Below are the calculated lattice parameter a and band gap of 6 crystals of space group Pmma that contain oxygen. The calculations used PBEsol as implemented in CP2K.

| crystal | a (Å) | band gap (eV) |
|---|---|---|
| HfSiO4 | 5.5649 | 4.55 |
| SiGeO4 | 5.4367 | 3.62 |
| TiSiO4 | 5.4697 | 3.30 |
| SnSiO4 | 5.5876 | 1.98 |
| BaCuO2 | 5.8712 | 0.00 |
| SrCaGe2O6 | 5.4035 | 0.00 |

Within this set, there is no evident tendency linking band gap with lattice parameter a.